Calculated band gaps for crystals that contain sulfur

The numbers below are calculated, not measured: band gaps for 13 crystals that contain sulfur, obtained with HLE16 in VASP. Before these calculations, the structures had been relaxed with a different method, r2SCAN. Only the mean atomic mass is not a result of the calculations, since it is just the formula weight divided by the number of atoms.

| crystal | band gap (eV) | mean atomic mass (u) |
|---|---|---|
| Mg3ZnS4 (P-43m) | 4.47 | 33.3 |
| MgS (NiAs type) | 4.26 | 28.2 |
| CdS (wurtzite) | 2.64 | 72.2 |
| SnS2 (Fd-3m) | 1.83 | 60.9 |
| Ta2S5 (C2/c) | 0.56 | 74.6 |
| AlGaCu2Se2S2 (C2) | 1.99 | 55.7 |
| HfS2 (Fd-3m) | 1.12 | 80.9 |
| MgZn3SeS3 (P3m1) | 3.10 | 49.4 |
| BeS (zinc blende) | 4.62 | 20.5 |
| Mg2TeS (I-42d) | 3.57 | 52.1 |
| Ba2HfS4 (I4/mmm) | 1.11 | 83.1 |
| Mg3SeS2 (Cmcm) | 3.77 | 36.0 |
| Ca2TeS (R-3m) | 2.30 | 60.0 |

On the whole, band gap and mean atomic mass move in opposite directions here. Where the band gap is larger, the mean atomic mass is usually lower. CdS and AlGaCu2Se2S2 go against the trend. The band gap is larger for CdS (2.64 eV versus 1.99 eV), but the mean atomic mass of CdS (72.2 u) is higher than that of AlGaCu2Se2S2 (55.7 u). The largest band gap in the table belongs to BeS (4.62 eV). The smallest belongs to Ta2S5 (0.56 eV). Averaged over the 5 crystals that contain magnesium, the band gap comes to 3.83 eV, compared with 2.02 eV for the remaining ones.